Crystals of four elements: degree of spin polarisation near the Fermi level and net spin moment per atom

Calculations with SCAN in VASP gave the degree of spin polarisation near the Fermi level and net spin moment per atom of 8 crystals of four elements. The table shows the results. The crystal structures had been relaxed with PBE before these calculations. The mean atomic mass is not a calculated result. It follows from the formula.

```
crystal     structure  degree of spin polarisation (%)  mean atomic mass (u)  net moment per atom (μB)
RbMnCuN2        P-4m2                            99.99                  46.4                     0.600
Ba2NbRuO6       Fm-3m                            99.85                  56.5                     0.100
Ca2NbRuO6        I4/m                            99.58                  37.0                     0.100
HfTiTaO6         Imm2                            99.18                  55.9                     0.111
MnCoCu3Pd3      P-4m2                            73.50                  78.0                     0.896
MnFeBi2O6          R3                            55.38                  62.5                     0.759
HfTiCoSi2       I-4m2                            52.19                  68.3                     0.337
Zr2HfCrN4         R3m                            23.70                  58.6                     0.260
```

In this table, the degree of spin polarisation near the Fermi level of RbMnCuN2 is the highest, at 99.99 %. That of Zr2HfCrN4 is the lowest, at 23.70 %. The degree of spin polarisation near the Fermi level and the mean atomic mass tend to move in opposite directions. A higher degree of spin polarisation near the Fermi level usually goes with a lower mean atomic mass. An exception is MnCoCu3Pd3. Its degree of spin polarisation near the Fermi level of 73.50 % is higher than the 23.70 % of Zr2HfCrN4. Its mean atomic mass of 78.0 u is higher than the 58.6 u of Zr2HfCrN4.

Whether every crystal here can be made is not shown by these calculations. Some have only been described on paper.